Band gap, electron affinity and ionisation energy across a set of sheets that contain tellurium

Below are the band gap, electron affinity and ionisation energy of 7 sheets that contain tellurium. All values were calculated with r2SCAN using VASP.

| crystal | band gap (eV) | electron affinity (eV) | ionisation energy (eV) |
|---|---|---|---|
| Bi2Sb4TeSe8 | 0.808 | 4.9 | 5.72 |
| CdBi2Te4 | 1.082 | 4.4 | 5.46 |
| Pb3BiSb5Te12 | 1.051 | 4.3 | 5.33 |
| Bi2Sb4Te6Se3 | 0.814 | 4.5 | 5.36 |
| Ge3BiSb5Te12 | 0.909 | 4.2 | 5.07 |
| Sc2GeTe4 | 1.145 | 4.5 | 5.63 |
| Sn3BiSb5Te12 | 0.814 | 4.2 | 5.03 |

None of the other crystals reaches the ionisation energy of Bi2Sb4TeSe8, which is 5.72 eV, and none goes below that of Sn3BiSb5Te12, which is 5.03 eV. On the whole, the ionisation energy follows the electron affinity upward, although some crystals may not fit the trend. Compare Bi2Sb4Te6Se3 with CdBi2Te4. The electron affinity is larger for Bi2Sb4Te6Se3 (4.5 eV against 4.4 eV), but the ionisation energy of Bi2Sb4Te6Se3 is lower (5.36 eV against 5.46 eV).